### Crystals of the WC type that contain sulfur: density and lattice parameter c

The density and lattice parameter c shown below were computed for 9 crystals of the WC type that contain sulfur using PBEsol in GPAW.

```
crystal  density (g/cm³)  c (Å)
GeS                4.616   3.50
TiS                4.628   3.19
VS                 5.360   3.05
SnS                5.423   3.76
ZrS                5.945   3.42
NbS                6.863   3.28
HfS               10.462   3.41
TaS               11.754   3.31
WS                12.726   3.40
```

At one end of the range stands WS, with a density of 12.726 g/cm³, and at the other GeS, with 4.616 g/cm³. There is no evident connection here between the lattice parameter c and the density.